We ran PBEsol calculations in Quantum ESPRESSO on 15 point defects in crystals that contain nitrogen and collected their distance to the site's neighbours, maximum gap near the Fermi level and change in volume per atom in the table below.

| crystal | crystal structure | defect | mean distance to neighbours (Å) | max. gap near the Fermi level (eV) | change in volume (%) |
|---|---|---|---|---|---|
| BN | wurtzite | 4.17% C | 1.58 | 4.57 | 0.6 |
| GaN | wurtzite | Si-doped, cell of 36 atoms | 1.79 | 1.91 | 0.0 |
| SiGeN2O | Cm | F-doped, cell of 30 atoms | 1.82 | 3.27 | 1.9 |
| NaPN2 | I-42d | Sb-doped, cell of 32 atoms | 1.96 | 3.46 | 5.0 |
| Al2Ga3N5 | Cm | 6.67% O | 2.00 | 2.23 | 1.0 |
| Al2Ga2InN5 | Cm | 20% C | 2.02 | 0.79 | 2.8 |
| Ge2SiN4 | I-42d | 12.5% In | 2.07 | 2.10 | 3.2 |
| AlGa3In2N6 | Cm | Sn-doped, cell of 24 atoms | 2.09 | 0.89 | 1.0 |
| AlN | rock salt | Zn-doped, cell of 32 atoms | 2.10 | 4.25 | 1.2 |
| AlIn3N4 | P-43m | Pb-doped, cell of 32 atoms | 2.22 | 0.70 | 3.7 |
| ZnSiN2 | R3m | Se-doped, −1.2% biaxial strain in the (0001) plane, cell of 28 atoms | 2.22 | 0.40 | 2.7 |
| LiZnN | half-Heusler | Cd-doped, cell of 48 atoms | 2.28 | 0.30 | 4.2 |
| ScInN2 | R-3m | Cd-doped, cell of 28 atoms | 2.36 | 1.92 | 1.3 |
| Sc2AlInN4 | I4/mmm | S-doped, cell of 32 atoms | 2.41 | 0.46 | 3.7 |
| ScIn5N6 | R3 | S-doped, cell of 24 atoms | 2.53 | 0.46 | 4.7 |

There is a rough trend in the table: a larger distance to the site's neighbours mostly comes with a smaller maximum gap near the Fermi level. An exception to watch for is Zn-doped AlN. Its distance to the site's neighbours of 2.10 Å is above the 1.79 Å of Si-doped GaN, and still its maximum gap near the Fermi level (4.25 eV) is larger than that of Si-doped GaN (1.91 eV). The largest distance to the site's neighbours belongs to S-doped ScIn5N6, with 2.53 Å, and the smallest distance to the site's neighbours to BN with 4.17% C, with 1.58 Å.